## Band gap, density and volume per atom of crystals of space group Imma that contain oxygen

The following table holds 14 crystals of space group Imma that contain oxygen. For each of them the band gap, density and volume per atom were calculated with r2SCAN, and the program used was the unnamed code.

```
crystal	band gap (eV)	density (g/cm³)	volume per atom (Å³)
LiCo2O4	0.38	4.932	9.08
Al3O4	0.00	3.614	9.51
MgAlGaO4	4.79	4.433	9.90
ScZnAlO4	4.04	4.491	10.63
LiPTeO6	2.56	4.195	11.50
SrRuO3	0.00	6.477	12.14
BaHfTi2O7	2.99	6.415	12.32
BaZrTi2O7	2.87	5.333	12.35
GaInCdO4	1.71	6.795	12.60
LiWAsO6	2.91	5.060	13.19
LiWSbO6	3.39	5.095	14.79
LiWBiO6	1.85	5.775	15.84
MgSnO2	2.08	4.281	16.97
Ca3SiO	0.30	2.631	20.74
```

The series LiWAsO6 2.91 eV, LiWSbO6 3.39 eV, LiWBiO6 1.85 eV differs in one element only, taken from successive rows of one group. The band gap shows no steady trend along it. In this table, the band gap and the density show no clear relation to each other.